We run PBE calculations in VASP on 7 point defects in crystals that contain nitrogen and collect their maximum gap near the Fermi level, distance to the site's neighbours and maximum atomic spin moment in the table below.

| crystal | crystal structure | defect | max. gap near the Fermi level (eV) | mean distance to neighbours (Å) | max. spin moment of an atom (μB) |
|---|---|---|---|---|---|
| ScN | zinc blende | S-doped, cell of 32 atoms | 1.990 | 2.46 | 0.06 |
| Si3Ge3N8 | R3 | Sb-doped, cell of 28 atoms | 1.210 | 2.08 | 0.18 |
| Si2GeN4 | I-42d | 12.5% In | 2.484 | 2.09 | 0.13 |
| Si3N4 | I-43d | C-doped, cell of 28 atoms | 2.405 | 1.83 | 0.35 |
| BN | – | 11.1% C, sheet | 3.331 | 1.51 | 0.29 |
| V3Sb3N8 | R3 | Ge-doped, cell of 28 atoms | 1.015 | 2.38 | 0.18 |
| Li16Nb2N8O | R-3 | S-doped, cell of 27 atoms | 2.513 | 2.37 | 0.27 |

When the distance to the site's neighbours goes up, the maximum atomic spin moment mostly goes down. Not every pair follows it. Ge-doped V3Sb3N8 has a distance to the site's neighbours of 2.38 Å and Si2GeN4 with 12.5% In one of 2.09 Å, but the maximum atomic spin moment of Ge-doped V3Sb3N8 is 0.18 μB, which is larger than the 0.13 μB of Si2GeN4 with 12.5% In.